**Calculated lattice parameter a, density and formation energy of crystals with the rock-salt structure**

My calculations with rev-vdW-DF2 in CP2K gave the lattice parameter a, density and formation energy of the 11 crystals with the rock-salt structure shown in the table. Unlike the other columns, the mean atomic mass comes from the formula and not from the calculations.

```
crystal   a (Å)  density (g/cm³)  formation energy (eV/atom)  mean atomic mass (u)
InSe     5.9181            6.210                      −0.473                    97
NaBr     5.9480            3.248                      −1.772                    51
SnS      5.8864            4.910                      −0.572                    75
TiC      4.3242            4.919                      −0.987                    30
GeS      5.4709            4.247                      −0.418                    52
VC       4.1522            5.841                      −0.558                    31
ZrN      4.5964            7.198                      −1.962                    53
MoN      4.3388            8.941                      −0.201                    55
YSe      5.7463            5.877                      −1.853                    84
LaSe     6.1030            6.366                      −2.011                   109
ScSe     5.4566            5.067                      −1.690                    62
```

Of all the crystals in the table, LaSe has the largest lattice parameter a (6.1030 Å) and VC the smallest (4.1522 Å). When I compared the lattice parameter a with the mean atomic mass, a larger lattice parameter a was most of the time linked to a higher mean atomic mass. An example that breaks the pattern is NaBr compared with ScSe. Its lattice parameter a (5.9480 Å) is larger than that of ScSe (5.4566 Å), and still its mean atomic mass (51 u) is lower than the 62 u of ScSe. I also looked at the series ScSe 5.4566 Å, YSe 5.7463 Å, LaSe 6.1030 Å. Here a single element is replaced by the next one down its group, and each replacement raises the lattice parameter a. Although the lattice parameter a of InSe (5.9181 Å) hardly differs from that of NaBr (5.9480 Å), the mean atomic mass is 97 u in one case and 51 u in the other.